Calculated maximum gap near the Fermi level and distance to the site's neighbours of point defects in crystals that contain gallium

In the table, calculated values of the maximum gap near the Fermi level and distance to the site's neighbours are given for 11 point defects in crystals that contain gallium. The calculations were performed with VASP at the r2SCAN level.

```
crystal      crystal structure                             defect  max. gap near the Fermi level (eV)  mean distance to neighbours (Å)
SrGaSnH                   P3m1         Bi-doped, cell of 36 atoms                               0.301                            2.786
Al3Ga2As5                  R3m         Pb-doped, cell of 30 atoms                               0.775                            2.760
AlGa4As5                  Imm2         Sn-doped, cell of 30 atoms                               0.931                            2.637
AlGaIn2P4                P-4m2                           12.5% Sn                               1.450                            2.582
GaSe                         –  Cl-doped, sheet, cell of 36 atoms                               2.147                            2.538
AlGaAsP                   Pmm2                           12.5% Zn                               1.473                            2.398
Ga2AsP                   P-4m2         Si-doped, cell of 32 atoms                               1.414                            2.371
Al3Ga2InN6                  Pm         As-doped, cell of 24 atoms                               0.319                            2.292
Al5GaAs2P4                  Cm                              25% C                               1.139                            2.029
GaAlAs2                   P3m1          C-doped, cell of 36 atoms                               1.398                            2.007
Al3Ga2In3N8               P3m1         Si-doped, cell of 48 atoms                               0.249                            1.795
```

The extremes of the distance to the site's neighbours are given by Bi-doped SrGaSnH with 2.786 Å at the upper end and by Si-doped Al3Ga2In3N8 with 1.795 Å at the lower end. No systematic dependence of the distance to the site's neighbours on the maximum gap near the Fermi level can be discerned from these data.